The table lists the formation energy, minimum direct gap and effective hole mass of 8 crystals that contain silver, calculated with PBE in VASP.

| crystal | formation energy (eV/atom) | minimum direct gap (eV) | hole mass (mₑ) |
|---|---|---|---|
| AgAuSe (Cmme) | -0.0320 | 1.4 | 0.7 |
| Ag6TeSI2 (C2) | -0.1268 | 0.5 | 0.8 |
| Cu2Ag2SO (Cmm2) | -0.2005 | 0.6 | 0.4 |
| Na3Tl2Ag3Se4 (Cm) | -0.5143 | 1.1 | 0.9 |
| Na2AgBi3S6 (C2/m) | -0.5706 | 1.4 | 0.5 |
| K2TaAgS4 (Fddd) | -1.0414 | 2.5 | 1.5 |
| Li3Ag2BrCl4 (R3m) | -1.2804 | 1.9 | 1.6 |
| Li2AgF3 (I4/mmm) | -2.1429 | 2.6 | 1.2 |

In most cases, a crystal with a larger minimum direct gap has a lower formation energy. AgAuSe goes against this tendency. Its minimum direct gap is larger than that of Cu2Ag2SO (1.4 eV against 0.6 eV), yet its formation energy, -0.0320 eV/atom, is higher than the -0.2005 eV/atom of Cu2Ag2SO. AgAuSe has the highest formation energy in the table, -0.0320 eV/atom, and Li2AgF3 the lowest, -2.1429 eV/atom. Calculations of this kind do not show whether all of these crystals can be made, and some of them exist only on paper.